# Crystals of space group P6_3mc: mean nearest-neighbour distance and formation energy

Calculations with UPET at the PET-OMat-S+D3(BJ) level have now been completed for 14 crystals of space group P6_3mc, and the table gives their mean nearest-neighbour distance and formation energy. Only the mean atomic mass does not come from the calculations, since it follows directly from the formula.

<table>
<tr><th>crystal</th><th>mean atomic mass (u)</th><th>mean nearest-neighbour distance (Å)</th><th>formation energy (eV/atom)</th></tr>
<tr><td>CsHgBr3</td><td>114.6</td><td>3.0493</td><td>-1.26</td></tr>
<tr><td>Ga2TeSe</td><td>86.5</td><td>2.5155</td><td>-0.41</td></tr>
<tr><td>MoTeS</td><td>85.2</td><td>2.5155</td><td>-0.61</td></tr>
<tr><td>MgCd2Se3</td><td>81.0</td><td>2.6079</td><td>-0.77</td></tr>
<tr><td>VBiC2</td><td>71.0</td><td>2.0101</td><td>0.96</td></tr>
<tr><td>TaGaC2</td><td>68.7</td><td>2.0265</td><td>0.32</td></tr>
<tr><td>Ga3As2P</td><td>65.0</td><td>2.4091</td><td>-0.31</td></tr>
<tr><td>SiPbC2</td><td>64.8</td><td>1.9716</td><td>0.82</td></tr>
<tr><td>GaInS2</td><td>62.2</td><td>2.4450</td><td>-0.63</td></tr>
<tr><td>SnS2</td><td>60.9</td><td>2.5813</td><td>-0.55</td></tr>
<tr><td>VInC2</td><td>47.4</td><td>1.9491</td><td>0.71</td></tr>
<tr><td>SiSnC2</td><td>42.7</td><td>1.9502</td><td>0.36</td></tr>
<tr><td>VGaC2</td><td>36.2</td><td>1.9093</td><td>0.46</td></tr>
<tr><td>GeSiC2</td><td>31.2</td><td>1.9014</td><td>0.03</td></tr>
</table>

The highest formation energy in the table belongs to VBiC2, at 0.96 eV/atom, and the lowest to CsHgBr3, at -1.26 eV/atom. Looking across the table, mean nearest-neighbour distance tends to fall as formation energy rises, although the trend is not strict. For VBiC2 and GeSiC2, things go the other way: VBiC2 leads in formation energy with 0.96 eV/atom against 0.03 eV/atom, but its mean nearest-neighbour distance is larger, at 2.0101 Å compared with 1.9014 Å.